Mean nearest-neighbour distance, band gap, electron affinity and ionisation energy of films that contain arsenic

The table below lists 14 films that contain arsenic with their mean nearest-neighbour distance, band gap, electron affinity and ionisation energy, all calculated with PBEsol in the unnamed code.

```
crystal,crystal structure,film,mean nearest-neighbour distance (Å),band gap (eV),electron affinity (eV),ionisation energy (eV)
Ga4SbAsP2(11-20),R3m,10.0 Å,2.401,0.57,4.3,4.9
Cd2Ge2BiAs3(110),–,"8 Å, Bi at the surface",2.503,0.33,4.1,4.4
Al3InSb3As(11-20),R3m,4.3 Å,2.659,0.84,3.4,4.3
In2AsP(11-20),R3m,10.6 Å,2.563,0.86,4.2,5.0
Al4Sb3As(11-20),R3m,10.7 Å,2.572,0.46,4.5,4.9
BaMg2As2(11-20),P-3m1,6.7 Å,2.754,0.66,3.2,3.9
Ga3In2As5(11-20),R3m,8.2 Å,2.475,1.00,4.0,5.0
Al2Ga3Sb4As(100),Imm2,4.3 Å,2.554,0.77,4.2,4.9
Ga3In3Sb2As4(010),Cm,12.8 Å,2.535,0.50,4.1,4.6
Ga3AsN2(010),Cmc2_1,8.9 Å,1.984,1.23,4.1,5.3
In3SbAsP(100),Imm2,8.7 Å,2.613,0.62,4.1,4.7
AlGaIn3As5(010),Cm,8.4 Å,2.500,1.00,4.0,5.0
AlGa4As3P2(100),I-4m2,3.9 Å,2.340,1.60,3.8,5.4
AlAuAsBr(010),Cc,22.8 Å,2.436,1.58,3.6,5.2
```

The mean nearest-neighbour distance ranges from 1.984 Å for Ga3AsN2(010) up to 2.754 Å for BaMg2As2(11-20). There is a general tendency for the mean nearest-neighbour distance to be smaller in crystals whose ionisation energy is higher. An exception appears with Al4Sb3As(11-20) and Cd2Ge2BiAs3(110). The mean nearest-neighbour distance of Al4Sb3As(11-20) is larger (2.572 Å, against 2.503 Å for Cd2Ge2BiAs3(110)), even though Al4Sb3As(11-20) has the higher ionisation energy (4.9 eV, against 4.4 eV).